This table holds calculated effective electron mass and band gap for 10 crystals of space group Pnnm. The method was PBEsol, and the program was GPAW.

```
crystal,electron mass (mₑ),band gap (eV)
LiAgS2,0.463,0.370
Mg2C3,0.455,1.565
LiAuS2,0.802,0.900
FeP2,1.176,0.380
OsP2,0.733,0.779
OsSe2,0.309,0.375
RuSe2,0.502,0.608
CaBr2,0.789,4.503
AlGaCu2O4,0.541,1.437
RuP2,0.651,0.437
```

Of all entries, FeP2 shows the largest effective electron mass, 1.176 mₑ. At the other end is OsSe2, with 0.309 mₑ. In this set, the effective electron mass does not follow the band gap. The band gap hardly separates FeP2 (0.380 eV) from OsSe2 (0.375 eV). The effective electron mass does, at 1.176 mₑ and 0.309 mₑ.